Let's start with the table. It holds the distance to the site's neighbours and change in volume per atom of 13 point defects in crystals that contain nitrogen, all computed with PET-OMat-S+D3(BJ) in UPET.

<table>
<tr><th>crystal</th><th>crystal structure</th><th>defect</th><th>mean distance to neighbours (Å)</th><th>change in volume (%)</th></tr>
<tr><td>MgGeN2</td><td>Pna2_1</td><td>B-doped, cell of 32 atoms</td><td>1.63</td><td>-3.08</td></tr>
<tr><td>ZnSnN2</td><td>R3m</td><td>Al-doped, cell of 28 atoms</td><td>1.91</td><td>-3.03</td></tr>
<tr><td>AlIn2N3</td><td>P3m1</td><td>Ge-doped, cell of 24 atoms</td><td>1.99</td><td>1.03</td></tr>
<tr><td>NaYZnN2</td><td>I4mm</td><td>Sb-doped, cell of 25 atoms</td><td>2.03</td><td>1.80</td></tr>
<tr><td>Si3Ge3N8</td><td>Pm</td><td>C-doped, cell of 28 atoms</td><td>1.82</td><td>1.20</td></tr>
<tr><td>Y2Sc3GaN6</td><td>P3m1</td><td>Ba-doped, cell of 48 atoms</td><td>2.55</td><td>2.03</td></tr>
<tr><td>Mg2PN3</td><td>Cmc2_1</td><td>6.25% Sb</td><td>2.34</td><td>2.24</td></tr>
<tr><td>Sc3InN4</td><td>P2/c</td><td>Al-doped, cell of 32 atoms</td><td>2.19</td><td>-2.13</td></tr>
<tr><td>GaN</td><td>wurtzite</td><td>Hf-doped, cell of 36 atoms</td><td>2.04</td><td>1.67</td></tr>
<tr><td>Sr6AlGaN6</td><td>P-6</td><td>Si-doped, cell of 28 atoms</td><td>2.30</td><td>5.32</td></tr>
<tr><td>ScAlGa2N4</td><td>P-42m</td><td>Pb-doped, cell of 32 atoms</td><td>2.20</td><td>2.70</td></tr>
<tr><td>Si3N4</td><td>I-43d</td><td>4.17% Al</td><td>1.85</td><td>0.81</td></tr>
<tr><td>GaIn2N3</td><td>Cm</td><td>16.7% Pb</td><td>2.22</td><td>2.69</td></tr>
</table>

Of all the crystals here, Ba-doped Y2Sc3GaN6 has the largest distance to the site's neighbours, at 2.55 Å, and B-doped MgGeN2 has the smallest, at 1.63 Å. Roughly speaking, the crystals that have the larger change in volume per atom are also the ones with the larger distance to the site's neighbours, though there are exceptions. One pair that breaks the pattern is C-doped Si3Ge3N8 and Al-doped Sc3InN4. The change in volume per atom of C-doped Si3Ge3N8 is 1.20 % and that of Al-doped Sc3InN4 is -2.13 %, yet the distance to the site's neighbours of C-doped Si3Ge3N8, 1.82 Å, is smaller than the 2.19 Å of Al-doped Sc3InN4. For the 3 crystals that contain scandium, the distance to the site's neighbours averages 2.31 Å, compared with 2.01 Å for the remaining ones.